I computed the surface energy and mean nearest-neighbour distance for 8 films that contain phosphorus with MACE-MPA-0, using MACE 0.3.16, and collect the results in the following table.

\begin{tabular}{lrrrr}
\hline
crystal & crystal structure & film & surface energy (J/m²) & mean nearest-neighbour distance (Å) \\
\hline
AgPS3(110) & C2/m & 17.0 Å & 0.038 & 2.1437 \\
Ga2PN(11-20) & P3m1 & 3.5 Å & 0.325 & 1.9631 \\
In5Bi2P3(100) & I-4m2 & 4.4 Å & 0.328 & 2.5941 \\
CdSnP2(11-20) & R3m & 8.3 Å & 0.398 & 2.5375 \\
GaIn2P3(11-20) & P3m1 & 8.1 Å & 0.550 & 2.4484 \\
AlP(10-10) & wurtzite & 13.4 Å & 0.781 & 2.3383 \\
NbP(110) & I4\_1md & 7.1 Å & 1.857 & 2.4525 \\
FeCo2WP2(100) & Pmn2\_1 & 3.6 Å & 2.175 & 2.2844 \\
\hline
\end{tabular}

The mean nearest-neighbour distance is largest for In5Bi2P3(100), with 2.5941 Å, and smallest for Ga2PN(11-20), with 1.9631 Å. No clear tendency links the mean nearest-neighbour distance to the surface energy among these crystals. Although Ga2PN(11-20) and In5Bi2P3(100) have nearly equal surface energies, 0.325 J/m² and 0.328 J/m², their mean nearest-neighbour distances of 1.9631 Å and 2.5941 Å are clearly different.